For 11 films that contain phosphorus, the minimum direct gap, electron affinity and ionisation energy were calculated with PBE using CP2K 2026.2, and the results are collected below. Each crystal structure had first been relaxed with r2SCAN, and these calculations build on that.

\begin{tabular}{lrrrrr}
\hline
crystal & crystal structure & film & minimum direct gap (eV) & electron affinity (eV) & ionisation energy (eV) \\
\hline
LuPO4(110) & I4\_1/amd & 7.2 Å & 4.517 & 2.91 & 7.4 \\
AlP(10-10) & wurtzite & 13.4 Å & 2.093 & 4.07 & 5.9 \\
Ag3PS4(100) & Pmn2\_1 & 15.1 Å & 1.614 & 3.99 & 5.6 \\
GaIn4P5(11-20) & R3m & 8.2 Å & 1.399 & 3.88 & 5.3 \\
Al3AsPN(11-20) & P3m1 & 7.3 Å & 1.365 & 4.00 & 5.4 \\
Al7As5P2(110) & – & 14 Å, P at the surface & 1.365 & 4.57 & 5.4 \\
Sr3P4(010) & Fdd2 & 12.9 Å & 0.948 & 2.30 & 3.2 \\
In2AsP(11-20) & R3m & 6.3 Å & 0.905 & 4.51 & 5.1 \\
Ga4SbAsP2(11-20) & R3m & 10.2 Å & 0.849 & 4.09 & 4.8 \\
OsP2(010) & Pnnm & 11.8 Å & 0.612 & 4.81 & 5.3 \\
Al2BAsP2(100) & Imm2 & 5.5 Å & 0.395 & 5.09 & 5.3 \\
\hline
\end{tabular}

Looking at the electron affinity, Sr3P4(010) is at the low end of the table with 2.30 eV and Al2BAsP2(100) at the high end with 5.09 eV. The electron affinity mostly falls as the minimum direct gap rises. AlP(10-10) does not fit this tendency. Its minimum direct gap is larger than that of Sr3P4(010) (2.093 eV against 0.948 eV), yet its electron affinity is larger (4.07 eV against 2.30 eV). Splitting the table helps here: 5 crystals contain arsenic, with a mean electron affinity of 4.45 eV, against 3.66 eV for the others.